For 19 crystals of space group Amm2 that contain oxygen, the density and volume per atom given below were calculated with r2SCAN using VASP. Mean atomic mass is fixed by the formula and needs no calculation.

```
crystal     density (g/cm³)  mean atomic mass (u)  volume per atom (Å³)
Al3InO4                3.86                    32                13.979
SiPbO3                 7.38                    57                12.744
K2TaNbO6               5.78                    45                12.865
TaNb2BiO10             4.94                    53                17.655
KLaTi2O6               5.13                    37                11.970
LiHf2FeO6              6.37                    52                13.447
KScNb2O6               4.69                    37                12.951
Hf2SnPb3O9             9.77                    83                14.068
Ba3PbO4                6.88                    85                20.598
ZnCdGe4O10             5.76                    39                11.311
BaTiO3                 5.89                    47                13.144
Ba3HfTi2O9             6.77                    55                13.579
BaSrTi2O6              5.55                    42                12.457
SrTi2PbO6              6.59                    49                12.264
CsLuTi2O6              6.50                    50                12.757
NbAlPb2O6              8.50                    63                12.306
Ba2ScNbO6              5.93                    51                14.227
KScTi2O6               3.87                    28                11.846
BaSrNi2O4              5.67                    51                14.863
```

Among these crystals the density is highest for Hf2SnPb3O9 (9.77 g/cm³) and lowest for Al3InO4 (3.86 g/cm³). Crystals with a higher density generally have a higher mean atomic mass. BaTiO3 departs from this: its density is higher than that of TaNb2BiO10 (5.89 g/cm³ against 4.94 g/cm³), yet its mean atomic mass is lower (47 u against 53 u). Although the atoms of TaNb2BiO10 are heavier than those of BaTiO3, each occupies 17.655 Å³ against 13.144 Å³, which makes TaNb2BiO10 the less dense crystal.